Table of band gaps, crystals of space group P4/mmm that contain oxygen

The table lists the band gaps of 6 crystals of space group P4/mmm that contain oxygen, calculated with AM05 in ABINIT. The crystal structures were relaxed beforehand with r2SCAN. Unlike the other columns, the mean atomic mass follows directly from the formula. Band gaps calculated with AM05 are usually smaller than measured ones. Caveat: makeability is not tested here, and some of these crystals exist only on paper.

<table>
<tr><th>crystal</th><th>mean atomic mass (u)</th><th>band gap (eV)</th></tr>
<tr><td>Sr2TaAlO6</td><td>47.92</td><td>1.08</td></tr>
<tr><td>IrWO6</td><td>59.01</td><td>0.00</td></tr>
<tr><td>Ba2ZrTiO6</td><td>50.97</td><td>1.83</td></tr>
<tr><td>HfSnO4</td><td>60.20</td><td>0.85</td></tr>
<tr><td>Ba2TaSnO6</td><td>67.03</td><td>0.00</td></tr>
<tr><td>Sr2HfTiO6</td><td>49.76</td><td>1.83</td></tr>
</table>

Where the band gap is larger, the mean atomic mass is usually lower. Ba2ZrTiO6 has a larger band gap than Sr2TaAlO6 (1.83 eV against 1.08 eV). Its mean atomic mass is nevertheless higher: 50.97 u against 47.92 u.